## Crystals of space group P3m1: maximum zone-centre phonon frequency without LO shift, mean nearest-neighbour distance and elastic constant C44

The following table covers 17 crystals of space group P3m1 and gives their maximum zone-centre phonon frequency without LO shift, mean nearest-neighbour distance and elastic constant C44 as calculated with Stillinger-Weber in LAMMPS 22 Jul 2025.

```
crystal,"max. phonon at Γ, no LO shift (cm⁻¹)",mean nearest-neighbour distance (Å),C44 (GPa)
CdHg2Te3,197.8,2.798,14.53
Hg4Te3Se,202.3,2.733,13.72
Cd3HgTe3S,334.5,2.691,19.20
Cd6TeSe4S,352.7,2.611,27.55
Hg2TeS,328.8,2.603,16.16
Hg6TeSe3S2,333.7,2.598,17.28
Cd2Hg6Se3S5,358.1,2.554,22.53
Cd6TeSeS4,369.4,2.553,31.72
Zn3HgTe3S,398.3,2.552,20.37
Zn3HgTe2SeS,411.3,2.513,23.17
Zn2Cd2TeSe2S,416.0,2.507,28.59
Zn5HgTeSe5,326.6,2.483,22.64
Zn6Te2Se3S,418.1,2.469,27.64
Zn4Hg4SeS7,448.4,2.421,24.88
Zn5CdSe3S3,438.9,2.407,33.90
Zn3Hg3SeS5,447.3,2.401,24.34
Zn6TeS5,455.2,2.366,24.24
```

The elastic constant C44 and the maximum zone-centre phonon frequency without LO shift mostly increase together across the table. Compare Cd6TeSeS4 and Zn6TeS5. The elastic constant C44 of Cd6TeSeS4 is higher, 31.72 GPa against 24.24 GPa, yet its maximum zone-centre phonon frequency without LO shift of 369.4 cm⁻¹ is lower than the 455.2 cm⁻¹ of Zn6TeS5. The 11 crystals that contain mercury have a mean elastic constant C44 of 19.89 GPa, the others 28.94 GPa. The elastic constant C44 ranges from 13.72 GPa for Hg4Te3Se up to 33.90 GPa for Zn5CdSe3S3.

The calculations say nothing about whether each of these crystals can be made. Some of them exist only on paper.